**Films that contain zirconium: surface energy and mean nearest-neighbour distance**

The table lists surface energy and mean nearest-neighbour distance for 12 films that contain zirconium. All values were calculated with PET-OMat-S in UPET.

| crystal | crystal structure | film | surface energy (J/m²) | mean nearest-neighbour distance (Å) |
|---|---|---|---|---|
| ZrOs2(10-10) | P6_3/mmc | 4.5 Å | 2.53 | 2.6355 |
| Zr2Fe(101) | I4/mcm | 10.4 Å | 1.63 | 2.5712 |
| ZrBeSi(11-20) | P6_3/mmc | 5.6 Å | 2.16 | 2.3694 |
| Zr2Hf3(001) | C2/m | 21.7 Å | 1.84 | 3.0967 |
| ZrHf2MoC4(010) | C2/m | 6.5 Å | 2.75 | 2.0985 |
| Zr4CrN5(010) | Immm | 4.5 Å | 1.05 | 2.1544 |
| ZrCuSiP(100) | P4/nmm | 7.1 Å | 1.72 | 2.4324 |
| ZrCuSn2(100) | P4/nmm | 4.1 Å | 0.91 | 2.6989 |
| ZrTiN2(10-10) | R-3m | 5.3 Å | 2.43 | 2.0058 |
| ZrHfO4(100) | Pmmn | 7.1 Å | 0.94 | 2.0219 |
| ZrGa3(100) | I4/mmm | 6.0 Å | 1.25 | 2.7328 |
| Zr3Ga2(100) | P4/mbm | 7.4 Å | 1.90 | 2.7399 |

No crystal here exceeds Zr2Hf3(001) in mean nearest-neighbour distance, at 3.0967 Å. None falls below ZrTiN2(10-10), at 2.0058 Å. Knowing the surface energy of a crystal here says little about its mean nearest-neighbour distance.